## Minimum direct gaps across crystals that contain tin

The numbers below are calculated, not measured: minimum direct gaps for 16 crystals that contain tin, obtained with PBE0 in VASP. Before these calculations, the structures had been relaxed with a different method, r2SCAN. Unlike the other columns, the mean atomic mass is simply worked out from the formula.

| crystal | structure | minimum direct gap (eV) | mean atomic mass (u) |
|---|---|---|---|
| SnH5CI3N2 | Amm2 | 2.04 | 45 |
| MgSnO3 | P4mm | 3.64 | 38 |
| Ba2SnPbO6 | Fm-3m | 1.45 | 70 |
| Sr2SnPbO6 | I4/m | 2.73 | 60 |
| Cs2SnSe3 | C2/m | 3.49 | 104 |
| Hf3SnO8 | P-43m | 6.56 | 65 |
| Ti3SnPb2O9 | P4/mmm | 3.08 | 55 |
| Sr2TiSnO6 | Pmm2 | 4.93 | 44 |
| HfSi2SnO8 | P2 | 6.19 | 40 |
| Zr3SnPb2O9 | P4/mmm | 3.82 | 63 |
| Sr2TiSnO6 | P4/mmm | 4.50 | 44 |
| Hf3SnPb2O9 | P4/mmm | 3.85 | 81 |
| HfSn2Pb3O9 | Cmmm | 4.54 | 79 |
| Mg2Sn | antifluorite | 2.68 | 56 |
| BaSn2PbO6 | P4/mmm | 4.21 | 68 |
| BaHf2SnO6 | P4/mmm | 4.96 | 71 |

For these crystals, knowing the minimum direct gap doesn't tell you much about the mean atomic mass.